Volume per atom and band gap in crystals of space group Cm that contain nitrogen

For 8 crystals of space group Cm that contain nitrogen I computed the volume per atom and band gap using GFN1-xTB as implemented in tblite 0.8.0. The values are collected below. The mean atomic mass is determined by the formula and is not a computed result.

```
crystal   volume per atom (Å³)  band gap (eV)  mean atomic mass (u)
B8PN7                     6.59           3.63                 13.47
B4AsN3                    7.75           2.22                 20.02
B6As2PN3                  9.26           1.37                 23.97
B4SbN3                   10.35           0.00                 25.88
B4P3N                    10.43           1.22                 18.77
B6P5N                    10.79           1.93                 19.48
B7SbN8                   10.97           0.54                 19.34
AlB5PN5                  12.26           0.17                 15.17
```

Crystals with a larger band gap mostly have a smaller volume per atom, though not without exceptions. Compare B6P5N with B4SbN3: the first has the larger band gap (1.93 eV against 0.00 eV) and still the larger volume per atom (10.79 Å³ against 10.35 Å³). The band gap ranges from 0.00 eV for B4SbN3 to 3.63 eV for B8PN7.